The electron affinity, band gap and surface energy of films with (001) faces from calculation

The table lists the calculated electron affinity, band gap and surface energy of 8 films with (001) faces, obtained with PBEsol in GPAW 26.7.0.

| crystal | crystal structure | film | electron affinity (eV) | band gap (eV) | surface energy (J/m²) |
|---|---|---|---|---|---|
| RbSO2F(001) | P2_1/m | 20.4 Å | 2.27 | 4.0 | 0.068 |
| ZrSiO4(001) | I4_1/a | 10.5 Å | 3.32 | 4.1 | 1.093 |
| ScInO3(001) | C2/m | 13.1 Å | 3.75 | 2.8 | 0.816 |
| TiGe2O6(001) | C2/c | 5.2 Å | 4.72 | 2.9 | 1.121 |
| LiBr(001) | rock salt | 8.3 Å | 1.69 | 4.9 | 0.155 |
| ZnP2(001) | P4_12_12 | 18.4 Å | 3.66 | 1.3 | 0.611 |
| AlN(001) | rock salt | 12.2 Å | 1.43 | 3.4 | 1.549 |
| TaSeN(001) | P2_1/c | 11.2 Å | 5.44 | 0.2 | 1.371 |

Of all entries, TaSeN(001) has the largest electron affinity and AlN(001) the smallest electron affinity, with 5.44 eV and 1.43 eV. Where the electron affinity is larger, the band gap is mostly smaller. Compared with AlN(001), ZrSiO4(001) has the larger electron affinity (3.32 eV against 1.43 eV), yet its band gap is larger, at 4.1 eV against 3.4 eV. Likewise, TiGe2O6(001) has a larger electron affinity than ZnP2(001) (4.72 eV vs. 3.66 eV) but a larger band gap (2.9 eV vs. 1.3 eV).